We run LDA calculations in CP2K on 17 crystals that contain gallium and collect their mean nearest-neighbour distance and density in the table below. We don't compute the mean atomic mass. It follows directly from the chemical formula.

```json
[
  {"crystal": "AlGa2P3 (I-4m2)", "mean atomic mass (u)": 43, "mean nearest-neighbour distance (Å)": 2.3426, "density (g/cm³)": 3.622},
  {"crystal": "AlGaInP3 (Cm)", "mean atomic mass (u)": 51, "mean nearest-neighbour distance (Å)": 2.3705, "density (g/cm³)": 3.929},
  {"crystal": "AlGaB2N4 (Amm2)", "mean atomic mass (u)": 22, "mean nearest-neighbour distance (Å)": 1.6803, "density (g/cm³)": 4.500},
  {"crystal": "GaInAsP (P3m1)", "mean atomic mass (u)": 73, "mean nearest-neighbour distance (Å)": 2.4155, "density (g/cm³)": 5.121},
  {"crystal": "YAl2Ga2InN6 (Cm)", "mean atomic mass (u)": 40, "mean nearest-neighbour distance (Å)": 1.9327, "density (g/cm³)": 5.337},
  {"crystal": "Al2GaN3 (Immm)", "mean atomic mass (u)": 28, "mean nearest-neighbour distance (Å)": 2.0118, "density (g/cm³)": 5.413},
  {"crystal": "GaCd2AgSe2S2 (Fmm2)", "mean atomic mass (u)": 78, "mean nearest-neighbour distance (Å)": 2.3988, "density (g/cm³)": 5.417},
  {"crystal": "Ga2TeSe (Cm)", "mean atomic mass (u)": 87, "mean nearest-neighbour distance (Å)": 2.4930, "density (g/cm³)": 5.425},
  {"crystal": "AgGaS2 (R3m)", "mean atomic mass (u)": 60, "mean nearest-neighbour distance (Å)": 2.4018, "density (g/cm³)": 5.520},
  {"crystal": "ZnAlGaO4 (Imma)", "mean atomic mass (u)": 32, "mean nearest-neighbour distance (Å)": 1.9195, "density (g/cm³)": 5.533},
  {"crystal": "Ga3Sb2As (Imm2)", "mean atomic mass (u)": 88, "mean nearest-neighbour distance (Å)": 2.5024, "density (g/cm³)": 5.649},
  {"crystal": "Ga2In3Sb5 (R3m)", "mean atomic mass (u)": 109, "mean nearest-neighbour distance (Å)": 2.6948, "density (g/cm³)": 5.782},
  {"crystal": "GaIn3Te4 (P3m1)", "mean atomic mass (u)": 116, "mean nearest-neighbour distance (Å)": 2.7234, "density (g/cm³)": 5.788},
  {"crystal": "Ga2Te2S (R3m)", "mean atomic mass (u)": 85, "mean nearest-neighbour distance (Å)": 2.6127, "density (g/cm³)": 6.107},
  {"crystal": "Ga2InN3 (I-4m2)", "mean atomic mass (u)": 49, "mean nearest-neighbour distance (Å)": 1.9817, "density (g/cm³)": 6.574},
  {"crystal": "GaInBi4Sb2Te12 (Pm)", "mean atomic mass (u)": 140, "mean nearest-neighbour distance (Å)": 2.9423, "density (g/cm³)": 7.348},
  {"crystal": "Ga2BiN3 (P3m1)", "mean atomic mass (u)": 65, "mean nearest-neighbour distance (Å)": 2.0375, "density (g/cm³)": 7.896}
]
```

- Mean nearest-neighbour distance and mean atomic mass tend to move together here: a larger mean nearest-neighbour distance usually comes with a higher mean atomic mass.
- Compare AlGaInP3 with Ga2BiN3. With 2.3705 Å against 2.0375 Å, AlGaInP3 has the larger mean nearest-neighbour distance, yet its mean atomic mass of 51 u comes out lower than the 65 u we find for Ga2BiN3.
- GaInBi4Sb2Te12 has the largest mean nearest-neighbour distance in the table, 2.9423 Å, and AlGaB2N4 has the smallest, 1.6803 Å.